### Crystals of space group Pm that contain phosphorus, calculated formation energy and lattice parameter a

Calculated formation energy and lattice parameter a for 9 crystals of space group Pm that contain phosphorus. Method SevenNet-0+D3(BJ), program SevenNet 0.13.0.

| crystal | formation energy (eV/atom) | a (Å) |
|---|---|---|
| In8As3P5 | −0.167 | 6.8728 |
| Ga8As3P5 | −0.371 | 6.4099 |
| Al2BP3 | −0.341 | 6.4050 |
| Al8As3P5 | −0.528 | 6.4014 |
| Al3GaB2P6 | −0.316 | 6.3991 |
| AlGaBP3 | −0.299 | 6.3754 |
| NbInP2Br2 | −0.498 | 5.7407 |
| Na2AsPH8O10 | −1.515 | 5.3972 |
| Sb2AsPO8 | −1.642 | 4.7484 |

In most rows a larger lattice parameter a goes with a higher formation energy. Ga8As3P5 and AlGaBP3 go against the trend. Lattice parameter a: 6.4099 Å and 6.3754 Å. Formation energy: −0.371 eV/atom and −0.299 eV/atom, so the formation energy of Ga8As3P5 is lower. Lattice parameter a along the group: Al8As3P5 6.4014 Å, Ga8As3P5 6.4099 Å, In8As3P5 6.8728 Å. Rising at every step.